### Calculated density of states near the Fermi level and work function of films that contain niobium

Using VASP, the density of states near the Fermi level and work function were calculated at the r2SCAN level for 10 films that contain niobium, and the values are summarised in the following table. The structures were not relaxed in this step but had already been optimised with PBEsol.

| crystal | crystal structure | film | DOS within 0.2 eV of the Fermi level (states/eV per atom) | work function (eV) |
|---|---|---|---|---|
| Nb2C(10-10) | CdI2 type | 8.1 Å | 0.733 | 3.3 |
| TiNbCu4(110) | Amm2 | 7.7 Å | 0.674 | 3.8 |
| Nb2W5(001) | C2/m | 15.7 Å | 0.615 | 3.8 |
| TiNbC2(11-20) | R-3m | 4.6 Å | 0.477 | 3.9 |
| NbSi2(0001) | P6_422 | 17.5 Å | 0.549 | 4.0 |
| TiNbN2(11-20) | P-6m2 | 8.7 Å | 0.595 | 4.0 |
| TaNbSi4(0001) | – | 9 Å, Ta at the surface | 0.707 | 4.1 |
| NbAs2(110) | I4/mmm | 12.0 Å | 0.448 | 4.3 |
| NbSiAs(100) | P4/nmm | 8.7 Å | 0.427 | 4.6 |
| NbWMo(11-20) | P3m1 | 6.7 Å | 0.885 | 4.7 |

NbWMo(11-20) shows the largest work function (4.7 eV) and Nb2C(10-10) the smallest (3.3 eV). We find no evident correlation between the work function and the density of states near the Fermi level across these crystals.